Using PBE+D3(BJ) in VASP, we calculated the maximum atomic spin moment, density and mean nearest-neighbour distance of 7 crystals that contain molybdenum, which the table below summarizes. The mean atomic mass follows from the formula alone and does not depend on the calculations.

```
crystal    structure  max. spin moment of an atom (μB)  mean atomic mass (u)  density (g/cm³)  mean nearest-neighbour distance (Å)
VMo2Se3S3       P3m1                               0.7                    64              5.9                                2.422
VW2MoSe8        P3m1                               0.8                    96              8.1                                2.519
ReMo2SnS8      P-6m2                               0.4                    63              5.6                                2.445
VMoS4          P-3m1                               0.7                    46              4.5                                2.369
Ti2VMoS8        P3m1                               0.8                    42              3.9                                2.395
VMoTeSe3        P3m1                               0.8                    85              6.9                                2.537
TiReMo2S8       P3m1                               0.5                    57              5.4                                2.399
```

The mean nearest-neighbour distance mostly increases together with the mean atomic mass. VMo2Se3S3 departs from this trend. Its mean atomic mass is higher than that of ReMo2SnS8 (64 u against 63 u), yet its mean nearest-neighbour distance is smaller (2.422 Å against 2.445 Å). Of the crystals in the table, VMoTeSe3 has the largest mean nearest-neighbour distance (2.537 Å) and VMoS4 the smallest mean nearest-neighbour distance (2.369 Å).